Using VASP 6.6.1 and LAK, the band gaps were calculated for 11 crystals with the wurtzite structure, as listed in the table below. The structures used here come from an earlier relaxation with PBEsol. Keep in mind that the mean atomic mass comes straight from the formula, not from the calculations.

| crystal | band gap (eV) | mean atomic mass (u) |
|---|---|---|
| AlN | 5.341 | 20.5 |
| MgO | 4.319 | 20.2 |
| MgTe | 3.452 | 76.0 |
| BeTe | 2.600 | 68.3 |
| CdS | 2.037 | 72.2 |
| AlSb | 1.556 | 74.4 |
| CdSe | 1.502 | 95.7 |
| CdTe | 1.493 | 120.0 |
| SiGe | 1.019 | 50.4 |
| TaAs | 0.000 | 127.9 |
| WN | 0.000 | 98.9 |

In the series CdS 2.037 eV, CdSe 1.502 eV, CdTe 1.493 eV, only one element changes, moving down its group, and the band gap goes down at every step. Crystals with a higher mean atomic mass mostly have a smaller band gap. MgTe does not fit this tendency. Its mean atomic mass is higher than that of SiGe (76.0 u against 50.4 u), yet its band gap is larger (3.452 eV against 1.019 eV).